Listed below are the formation energies of 20 crystals that contain palladium, as obtained from calculations at the PBEsol level with Quantum ESPRESSO 7.5. The column for mean atomic mass is derived from the chemical formulae rather than from the calculations.

| crystal | structure | formation energy (eV/atom) | mean atomic mass (u) |
|---|---|---|---|
| MgPdO2 | R-3m | -1.22 | 41 |
| PdP2 | C2/c | -0.49 | 56 |
| Ti2Nb2PdSi3 | Pmmm | -0.55 | 59 |
| MnFeNi5Pd | Pmm2 | -0.08 | 64 |
| NiPdSi | P6_3/mmc | -0.55 | 64 |
| Fe3Co3Ni4Pd2 | Cm | 0.04 | 66 |
| Co11Pd3 | P3m1 | 0.08 | 69 |
| ZrHfPd2Si4 | Pm | -0.57 | 74 |
| Cu6AuPd | Fm-3m | -0.08 | 86 |
| Pd4SiGe | P-6 | -0.67 | 88 |
| CoPd2IrGe2 | P4/nmm | -0.27 | 102 |
| PdSbSe | P2_13 | -0.43 | 102 |
| NiAg4PdSn2 | P-4m2 | -0.12 | 104 |
| CaHfPd10 | P6/mmm | -0.27 | 107 |
| LaGaInPd | Cmmm | -0.71 | 107 |
| Ag3Pd3Sb2 | I-4m2 | -0.20 | 111 |
| In2AuPd2 | P3m1 | -0.41 | 128 |
| PdPtSnSb | P3m1 | -0.51 | 135 |
| AgAu4PdSn6 | P3m1 | -0.24 | 143 |
| Au2PdSn | Heusler | -0.16 | 155 |

The highest formation energy in the table belongs to Co11Pd3, with 0.08 eV/atom. At the other end of the range lies MgPdO2, with -1.22 eV/atom. For the crystals listed, mean atomic mass and formation energy appear to be unrelated, at least in any clear way. The 3 crystals that contain cobalt have a mean formation energy of -0.05 eV/atom, compared with -0.43 eV/atom for the remaining ones.